**Table of band gap and electron affinity for films that contain arsenic**

Below are 8 films that contain arsenic. For each, the table gives band gap and electron affinity as calculated with r2SCAN+D3(BJ)-ATM in the unnamed plane-wave code. Relaxation of the structures was done earlier, with PBE.

```
crystal,crystal structure,film,band gap (eV),electron affinity (eV)
Al5GaAs6(10-10),P31m,18.2 Å,1.635,3.86
Ga5As4P(11-20),R3m,6.0 Å,0.598,4.73
Ga3As2P(100),Imm2,8.0 Å,1.408,3.94
In3As2P(110),–,"13 Å, P at the surface",0.771,4.44
In3SbAs2(110),–,"13 Å, Sb at the surface",0.548,4.20
InAs(110),–,"13 Å, As at the surface",0.780,4.33
AlInAs2(11-20),R3m,8.4 Å,1.553,3.88
Al2Ga3AsP4(11-20),R3m,5.9 Å,0.745,4.97
```

The electron affinity of Al2Ga3AsP4(11-20) is 4.97 eV, the largest here. The electron affinity of Al5GaAs6(10-10) is 3.86 eV, the smallest here. The band gap mostly runs against the electron affinity. A larger electron affinity tends to mean a smaller band gap. An example that breaks the trend is In3As2P(110), whose electron affinity of 4.44 eV is larger than the 4.20 eV of In3SbAs2(110), but whose band gap of 0.771 eV is larger than the 0.548 eV of In3SbAs2(110).